**Crystals of three elements: calculated elastic constant C12 and density**

The values of elastic constant C12 and density below were calculated, not measured. They cover 14 crystals of three elements and were obtained with PET-OMAD-S in UPET.

| crystal | structure | C12 (GPa) | density (g/cm³) |
|---|---|---|---|
| TiTa4Ru5 | P4/mmm | 154.8 | 13.96 |
| La2Pd3Pt3 | P-4m2 | 106.5 | 13.83 |
| Hf4AlC3 | P6_3/mmc | 91.1 | 11.24 |
| AgPd2Sn | F-43m | 147.3 | 11.12 |
| HfZnCu2 | Heusler | 121.0 | 10.91 |
| HfV3N4 | Pm-3m | 169.4 | 8.64 |
| GeSn2C2 | R3m | 69.7 | 6.52 |
| SrLaGe4 | P6/mmm | 69.7 | 5.95 |
| In2BSb3 | I-4m2 | 32.1 | 5.94 |
| Sn2SeS | P4/mmm | 58.9 | 5.78 |
| Al2GaN3 | I4/mmm | 30.5 | 5.28 |
| BaSnS3 | P6_3/mmc | 26.2 | 4.65 |
| AlBO3 | R-3c | 143.2 | 3.59 |
| ScBiH6 | Fm-3m | 1.5 | 3.23 |

Where the elastic constant C12 is higher, the density is usually higher too. AlBO3 and GeSn2C2 go against the tendency. The elastic constant C12 is higher for AlBO3, at 143.2 GPa against 69.7 GPa. Its density is still lower, at 3.59 g/cm³ against 6.52 g/cm³. The elastic constant C12 ranges from 1.5 GPa for ScBiH6 to 169.4 GPa for HfV3N4. The 3 crystals that contain hafnium have a mean elastic constant C12 of 127.2 GPa. The others average 76.4 GPa.